Using r2SCAN in the unnamed plane-wave code, we obtained the maximum atomic spin moment and substitution energy of 20 vanadium-doped crystals. The table shows them.

```
crystal    crystal structure                     defect  max. spin moment of an atom (μB)  substitution energy (eV)
La2Ti2O7               Fd-3m  V-doped, cell of 44 atoms                              0.81                       2.5
MgMoO4                  C2/m  V-doped, cell of 24 atoms                              0.41                       1.0
PbTe               rock salt  V-doped, cell of 32 atoms                              2.84                       0.6
GaP              zinc blende  V-doped, cell of 54 atoms                              1.75                       0.6
CdTe                  P3_121  V-doped, cell of 24 atoms                              2.76                       0.5
AuSn               NiAs type  V-doped, cell of 32 atoms                              2.62                       0.7
CdSiP2                 I-42d  V-doped, cell of 40 atoms                              2.34                       0.5
MgZnSi2O6                 R3  V-doped, cell of 40 atoms                              0.80                       1.2
GeO2                    Pbcn  V-doped, cell of 24 atoms                              0.85                      −2.3
CaTiGeO5                C2/c  V-doped, cell of 32 atoms                              0.84                       2.1
K3NaSe2O8              P-3m1  V-doped, cell of 42 atoms                              0.39                      −3.9
SrSnO3                  Imma  V-doped, cell of 30 atoms                              0.86                      −2.2
HgTe                  P3_221  V-doped, cell of 24 atoms                              2.70                      −0.2
CdGeP2                 I-42d  V-doped, cell of 32 atoms                              1.04                      −0.1
CaMoO4                I4_1/a  V-doped, cell of 48 atoms                              0.21                       1.4
Ge3N4                   P31c  V-doped, cell of 28 atoms                              0.80                      −1.2
TaIrO4                Pmn2_1  V-doped, cell of 24 atoms                              1.47                      −0.1
SiC              zinc blende  V-doped, cell of 54 atoms                              0.83                       2.2
Cu2SiS3                   Cc  V-doped, cell of 36 atoms                              1.31                      −0.9
Mg3WN4                Pmn2_1  V-doped, cell of 32 atoms                              0.24                       1.5
```

No clear trend connects the maximum atomic spin moment with the substitution energy in this set. The 3 crystals that contain tellurium have a mean maximum atomic spin moment of 2.77 μB. The others have a mean of 1.03 μB. Only neutral defects are considered. The pure elements serve as the reservoirs for exchanged atoms.